Results for platinum vacancies: outward shift of the neighbours, defect formation energy, maximum shift of a host atom and density of states near the Fermi level

The table lists 15 platinum vacancies with their outward shift of the neighbours, defect formation energy, maximum shift of a host atom and density of states near the Fermi level. All values were calculated with r2SCAN in the unnamed code.

| crystal | crystal structure | defect | mean outward shift of neighbours (Å) | defect formation energy (eV) | max. shift of a host atom (Å) | DOS within 0.4 eV of the Fermi level (states/eV per atom) |
|---|---|---|---|---|---|---|
| Pt2Si3 | P6_3/mmc | Pt vacancy, cell of 29 atoms | −0.126 | 2.541 | 0.741 | 0.23 |
| Ga7Pt3 | Im-3m | Pt vacancy, cell of 39 atoms | −0.104 | 2.632 | 0.163 | 0.22 |
| ThPt2 | cubic Laves | Pt vacancy, cell of 23 atoms | −0.098 | 2.675 | 0.116 | 0.75 |
| NiPtSi2 | Pm | Pt vacancy (site 3 of 3), cell of 23 atoms | −0.093 | 2.131 | 0.140 | 0.29 |
| PtSb2 | Pa-3 | Pt vacancy, cell of 23 atoms | −0.087 | 2.118 | 0.117 | 0.34 |
| AuPt7 | Fm-3m | Pt vacancy (next to 12 Pt), cell of 31 atoms | −0.072 | 1.199 | 0.072 | 1.17 |
| Ti2Al2Cu2PtIr | P-4m2 | Pt vacancy, cell of 31 atoms | −0.070 | 3.531 | 0.090 | 0.56 |
| MnPt8 | I4/mmm | Pt vacancy (next to 2 Mn and 10 Pt), cell of 26 atoms | −0.058 | 0.729 | 0.077 | 1.01 |
| Fe2NiPt | Cmmm | Pt vacancy, cell of 31 atoms | −0.055 | 2.547 | 0.101 | 0.65 |
| Pt4Os | R-3m | Pt vacancy (next to 12 Pt), cell of 34 atoms | −0.048 | 0.909 | 0.065 | 1.08 |
| Pt2W | Immm | Pt vacancy, cell of 26 atoms | −0.039 | 2.437 | 0.126 | 0.52 |
| TiPt | Pmma | Pt vacancy, cell of 31 atoms | −0.030 | 1.292 | 0.124 | 0.90 |
| Zn3Al2Pt3 | Pm | Pt vacancy (site 2 of 3), cell of 31 atoms | −0.011 | 1.690 | 0.189 | 0.27 |
| NbCo4Pt | F-43m | Pt vacancy, cell of 23 atoms | 0.002 | 3.200 | 0.037 | 0.89 |
| BaPtP | P2_13 | Pt vacancy, cell of 23 atoms | 0.171 | 1.926 | 0.172 | 0.37 |

Of all crystals in the table, the Pt vacancy in AuPt7 has the highest density of states near the Fermi level and the Pt vacancy in Ga7Pt3 the lowest. The maximum shift of a host atom and the density of states near the Fermi level tend to move in opposite directions. A larger maximum shift of a host atom usually comes with a lower density of states near the Fermi level. The Pt vacancy in TiPt and the Pt vacancy in Ti2Al2Cu2PtIr go against this. The Pt vacancy in TiPt has a larger maximum shift of a host atom (0.124 Å against 0.090 Å), yet its density of states near the Fermi level is higher (0.90 states/eV per atom against 0.56 states/eV per atom). The Pt vacancy in AuPt7 and the Pt vacancy in NbCo4Pt also break the trend. The Pt vacancy in AuPt7 has the larger maximum shift of a host atom (0.072 Å against 0.037 Å), but its density of states near the Fermi level is higher (1.17 states/eV per atom against 0.89 states/eV per atom). Compare the Pt vacancy in ThPt2 (maximum shift of a host atom 0.116 Å, density of states near the Fermi level 0.75 states/eV per atom) with the Pt vacancy in PtSb2 (maximum shift of a host atom 0.117 Å, density of states near the Fermi level 0.34 states/eV per atom). The maximum shifts of a host atom nearly match, the densities of states near the Fermi level do not. The defects carry no charge. Their energies refer to the pure elements as the source and sink of atoms.